The table below gives the effective hole mass and density of 12 crystals that contain tellurium, which I calculated with PBE in VASP. Unlike the other columns, the mean atomic mass is fixed by the formula. Calculations of this kind do not show whether all of these crystals can be made, and some of them exist only on paper.

| crystal | mean atomic mass (u) | hole mass (mₑ) | density (g/cm³) |
|---|---|---|---|
| Mg2Cd3Hg3Te8 (P222) | 126 | 0.11 | 5.789 |
| GaTlTeSe (Amm2) | 120 | 0.61 | 6.624 |
| Zn2Cd3HgTe6 (Cm) | 120 | 0.10 | 5.832 |
| In4Te2SeS (Cm) | 103 | 0.31 | 5.512 |
| ZnCd3TeSe3 (R3m) | 96 | 0.16 | 5.367 |
| Pb2TeSe (P3m1) | 155 | 0.46 | 6.274 |
| Mg3Te2Se (P6_3mc) | 68 | 0.62 | 3.543 |
| SrTe (rock salt) | 108 | 0.35 | 4.699 |
| HgPb4Te4Se (R3m) | 162 | 0.52 | 8.049 |
| Mg5Te4S (R3m) | 66 | 0.48 | 3.448 |
| MgPbTeSe (P3m1) | 110 | 0.51 | 4.837 |
| ScSbTe3 (Cc) | 110 | 0.47 | 5.176 |

I find the largest value of effective hole mass for Mg3Te2Se, 0.62 mₑ, and the smallest for Zn2Cd3HgTe6, 0.10 mₑ. For these crystals, density and effective hole mass appear unrelated. Averaged over the 3 crystals that contain cadmium, the effective hole mass is 0.12 mₑ. For the rest it is 0.48 mₑ.